Below are rSCAN values of lattice parameter a, minimum optical phonon frequency and maximum zone-centre phonon frequency without LO shift for 6 crystals with the half-Heusler structure, all calculated with VASP 6.6.1.

```
crystal  a (Å)  min. optical phonon at Γ (cm⁻¹)  max. phonon at Γ, no LO shift (cm⁻¹)
HfPtGe   6.128                           171.86                                181.86
HfPtSi   6.062                           182.86                                261.62
HfNiSi   5.739                           247.09                                316.53
ZrNF     5.173                           258.95                                529.73
HfNF     5.112                           256.59                                559.90
TiNF     4.890                           200.80                                545.42
```

Of all entries, HfPtGe has the largest lattice parameter a, at 6.128 Å, and TiNF the smallest lattice parameter a, at 4.890 Å. Crystals with a higher maximum zone-centre phonon frequency without LO shift tend to have a smaller lattice parameter a. HfNF runs against this trend: its maximum zone-centre phonon frequency without LO shift is higher than that of TiNF (559.90 cm⁻¹ against 545.42 cm⁻¹), yet its lattice parameter a is larger (5.112 Å against 4.890 Å). A mean lattice parameter a of 5.058 Å holds for the 3 crystals that contain nitrogen, compared with 5.976 Å for the remaining ones. Here the lattice parameter a does not rise or fall monotonically along the group: TiNF 4.890 Å, ZrNF 5.173 Å, HfNF 5.112 Å.